### C-axis Drude plasma energy and electron–phonon coupling constant for a set of crystals of three elements

Using r2SCAN in the unnamed code, I worked out the c-axis Drude plasma energy and electron–phonon coupling constant for 13 crystals of three elements, and these calculated values make up the table below.

```
crystal   structure  c-axis Drude plasma energy (eV)  electron–phonon coupling λ
TaAl3Ru2       P4mm                            1.960                        0.42
HfTiC2         R-3m                            3.827                        0.22
NbVMo2       P4/mmm                            8.025                        0.31
Cu3AgPt2       P3m1                            5.556                        0.16
ZrTiSi       P4/nmm                            2.590                        0.45
TiAlMo2      P4/mmm                            6.427                        0.39
HfTiN2         R-3m                            6.370                        0.82
TaAl3Ni2     P4/mmm                            4.970                        0.29
Y3Mg2Sn       P-3m1                            3.087                        0.23
InAgAu2       I-4m2                            6.910                        0.47
Ti2InW       P4/mmm                            3.481                        0.45
Zr2PdSb3      P-4m2                            1.486                        0.52
SrCdSi        P-6m2                            2.063                        0.45
```

No clear trend links the c-axis Drude plasma energy to the electron–phonon coupling constant in this set of results.